Each of the 8 films that contain nickel in this table has its net spin moment per atom and density of states near the Fermi level given, calculated with r2SCAN in the unnamed plane-wave code.

| crystal | crystal structure | film | net moment per atom (μB) | DOS within 0.2 eV of the Fermi level (states/eV per atom) |
|---|---|---|---|---|
| Ba3Ni3Br4F14(11-20) | – | 11 Å, Br at the surface | 0.2 | 0.33 |
| VNi4Si2Ge(100) | – | 9 Å, V at the surface | 0.3 | 0.44 |
| MnGaNi2(100) | – | 8 Å, Mn at the surface | 1.2 | 0.56 |
| NbNiGe2(100) | P4/nmm | 11.0 Å | 0.2 | 0.57 |
| Ni4PdPt2(11-20) | R3m | 5.3 Å | 0.7 | 0.68 |
| Al4Co3Ni2Ru3(100) | P2/m | 12.1 Å | 0.4 | 0.75 |
| FeNi3(311) | Cu3Au type | 5.3 Å | 1.4 | 0.77 |
| Co3Ni2Pt(001) | I4_1/amd | 21.0 Å | 1.3 | 0.80 |

The density of states near the Fermi level ranges from 0.33 states/eV per atom for Ba3Ni3Br4F14(11-20) up to 0.80 states/eV per atom for Co3Ni2Pt(001). Crystals with a higher density of states near the Fermi level mostly have a larger net spin moment per atom too. Compare Al4Co3Ni2Ru3(100) and MnGaNi2(100). The density of states near the Fermi level of Al4Co3Ni2Ru3(100) is higher, 0.75 states/eV per atom against 0.56 states/eV per atom, but its net spin moment per atom is smaller: 0.4 μB against 1.2 μB. MnGaNi2(100) (density of states near the Fermi level 0.56 states/eV per atom) and NbNiGe2(100) (density of states near the Fermi level 0.57 states/eV per atom) are nearly level in density of states near the Fermi level. In net spin moment per atom they differ clearly, 1.2 μB against 0.2 μB.